**Work function and density of states near the Fermi level for a set of films with (10-10) faces**

The values of work function and density of states near the Fermi level in this table are calculated, not measured. They come from PBEsol runs in VASP 6.6.1 for 6 films with (10-10) faces. Structures were relaxed beforehand with LDA.

```
crystal        crystal structure    film  work function (eV)  DOS within 0.2 eV of the Fermi level (states/eV per atom)
ZrN(10-10)             NiAs type   8.2 Å                 3.4                                                        0.4
TiS(10-10)             NiAs type  11.0 Å                 4.0                                                        0.8
Ru(10-10)                    hcp   7.0 Å                 5.0                                                        1.4
ScRuGe(10-10)              P-62m   5.9 Å                 3.9                                                        0.8
NiPd(10-10)                 R-3m   6.1 Å                 5.1                                                        1.6
GeSn(10-10)            NiAs type  10.1 Å                 4.1                                                        0.4
```

A larger work function usually goes with a higher density of states near the Fermi level here. This is a tendency, not a strict rule. GeSn(10-10) and ScRuGe(10-10) do not fit the tendency. The work function is 4.1 eV for GeSn(10-10) and 3.9 eV for ScRuGe(10-10). The density of states near the Fermi level is 0.4 states/eV per atom for GeSn(10-10) and 0.8 states/eV per atom for ScRuGe(10-10), so the density of states near the Fermi level of GeSn(10-10) is lower.